Point defects in crystals that contain oxygen: distance to the site's neighbours and change in volume per atom

All values in the table are calculated results: the distance to the site's neighbours and change in volume per atom of 10 point defects in crystals that contain oxygen, obtained with SevenNet-0 in SevenNet.

```
crystal	crystal structure	defect	mean distance to neighbours (Å)	change in volume (%)
Al2PbO4	Ama2	Si-doped, cell of 42 atoms	1.645	-0.153
AlGa2InO6	R3	Si-doped, cell of 40 atoms	1.842	-0.962
ScGa2InO6	P-3m1	Ge-doped, cell of 30 atoms	1.884	0.508
BaSnO3	cubic perovskite	Ga-doped, cell of 40 atoms	2.064	-1.082
MgO	rock salt	3.7% Ga	2.154	1.166
SnO2	Pa-3	Te-doped, cell of 24 atoms	2.175	1.770
Ag2O	Pn-3m	12.5% F	2.243	1.763
Hf6O	P-31c	12.5% C	2.287	0.134
Ta2O5	C2/c	Na-doped, cell of 28 atoms	2.304	5.908
Ba2YCu3O8	P4/mmm	Cs-doped, cell of 28 atoms	2.890	1.733
```

When we compare the change in volume per atom with the distance to the site's neighbours, we see that a larger change in volume per atom usually comes with a larger distance to the site's neighbours. One case that goes against this is Si-doped Al2PbO4 compared with Ga-doped BaSnO3. With a change in volume per atom of −0.153 % against −1.082 %, Si-doped Al2PbO4 has the larger change in volume per atom, but its distance to the site's neighbours of 1.645 Å is smaller than the 2.064 Å of Ga-doped BaSnO3. Likewise, for MgO with 3.7% Ga and Hf6O with 12.5% C the change in volume per atom is larger for MgO with 3.7% Ga (1.166 % against 0.134 %), but the distance to the site's neighbours does not go along with it: 2.154 Å for MgO with 3.7% Ga is smaller than 2.287 Å for Hf6O with 12.5% C. Na-doped Ta2O5 comes out with the largest change in volume per atom in the table, 5.908 %, while Ga-doped BaSnO3 has the smallest, −1.082 %.